### Table of volume per atom, electronic permittivity and static permittivity for crystals that contain scandium

For 7 crystals that contain scandium, we calculated the volume per atom, electronic permittivity and static permittivity with r2SCAN, running the unnamed code. Here is what came out.

| crystal | structure | volume per atom (Å³) | electronic relative permittivity | static relative permittivity |
|---|---|---|---|---|
| ScInO3 | Cm | 12.60 | 4.285 | 17.2 |
| YScAlGaN4 | Pm | 13.29 | 5.757 | 12.4 |
| ScCuS2 | I-42d | 20.87 | 7.554 | 10.3 |
| ScSbO3 | R3m | 14.79 | 4.362 | 11.6 |
| ScInN2 | Pmn2_1 | 14.99 | 6.352 | 11.7 |
| ScAlN2 | C2/m | 9.94 | 7.165 | 48.0 |
| Sc2AlInO6 | R3 | 11.08 | 4.095 | 15.2 |

On the whole, the static permittivity goes down as the volume per atom goes up, although some crystals may not fit the trend. A case that breaks the pattern is ScInO3 next to Sc2AlInO6. Its volume per atom is larger, 12.60 Å³ compared with 11.08 Å³, and still its static permittivity is higher, 17.2 compared with 15.2. At the top end of the volume per atom column is ScCuS2 (20.87 Å³), and at the bottom end is ScAlN2 (9.94 Å³). The 3 crystals that contain aluminium have a mean volume per atom of 11.44 Å³, compared with 15.81 Å³ for the rest.